Listed here are 6 crystals of space group I4_1/amd that contain nitrogen together with their maximum zone-centre phonon frequency without LO shift, minimum optical phonon frequency, refractive index and formation energy, each obtained from a PBEsol calculation in VASP.

```json
[
  {"crystal": "ScInN2", "max. phonon at Γ, no LO shift (cm⁻¹)": 506.4, "min. optical phonon at Γ (cm⁻¹)": 140.62, "long-wavelength refractive index": 3.09, "formation energy (eV/atom)": -0.92},
  {"crystal": "Li3BN2", "max. phonon at Γ, no LO shift (cm⁻¹)": 1725.6, "min. optical phonon at Γ (cm⁻¹)": 135.07, "long-wavelength refractive index": 1.97, "formation energy (eV/atom)": -0.90},
  {"crystal": "YInN2", "max. phonon at Γ, no LO shift (cm⁻¹)": 494.0, "min. optical phonon at Γ (cm⁻¹)": 119.15, "long-wavelength refractive index": 3.06, "formation energy (eV/atom)": -0.87},
  {"crystal": "ScNO4", "max. phonon at Γ, no LO shift (cm⁻¹)": 904.9, "min. optical phonon at Γ (cm⁻¹)": 51.71, "long-wavelength refractive index": 2.05, "formation energy (eV/atom)": -1.49},
  {"crystal": "HfZnN2", "max. phonon at Γ, no LO shift (cm⁻¹)": 574.1, "min. optical phonon at Γ (cm⁻¹)": -91.66, "long-wavelength refractive index": 3.09, "formation energy (eV/atom)": -1.07},
  {"crystal": "Li3GaN2", "max. phonon at Γ, no LO shift (cm⁻¹)": 930.8, "min. optical phonon at Γ (cm⁻¹)": -121.65, "long-wavelength refractive index": 2.40, "formation energy (eV/atom)": -0.40}
]
```

The formation energy does not follow the minimum optical phonon frequency in any clear way here.

When reading the phonon table, a negative frequency should be taken as an imaginary one. Its presence means that this form of the structure is not stable.